### A table of zinc-doped crystals that contain oxygen with density of states near the Fermi level and substitution energy

Here are 6 zinc-doped crystals that contain oxygen. We calculated their density of states near the Fermi level and substitution energy with PBEsol, using VASP.

| crystal | crystal structure | defect | DOS within 0.4 eV of the Fermi level (states/eV per atom) | substitution energy (eV) |
|---|---|---|---|---|
| Ti4Cu2O | F-43m | Zn-doped, cell of 28 atoms | 1.02 | -0.30 |
| LiFeO2 | I4_1/amd | Zn-doped, cell of 32 atoms | 0.60 | -0.46 |
| AlGaCO | P3m1 | Zn-doped, cell of 36 atoms | 0.10 | 0.52 |
| CoCuO4 | Cmmm | Zn-doped, cell of 24 atoms | 0.72 | -0.91 |
| LiTiO2 | R-3m | Zn-doped, cell of 28 atoms | 0.36 | 3.23 |
| LiInO | P4/mmm | Zn-doped, −1.5% biaxial strain in the (001) plane, cell of 24 atoms | 0.17 | -0.08 |

Put the density of states near the Fermi level next to the substitution energy. Mostly, when one goes up, the other goes down. But look at Zn-doped Ti4Cu2O and Zn-doped LiFeO2. Zn-doped Ti4Cu2O has the higher density of states near the Fermi level, 1.02 states/eV per atom against 0.60 states/eV per atom. Yet its substitution energy is higher: -0.30 eV against -0.46 eV. Which crystal has the highest density of states near the Fermi level? That's Zn-doped Ti4Cu2O, at 1.02 states/eV per atom. The lowest belongs to Zn-doped AlGaCO, at 0.10 states/eV per atom. A note on the defects. They are neutral. The energies refer to exchange of atoms with the pure elements.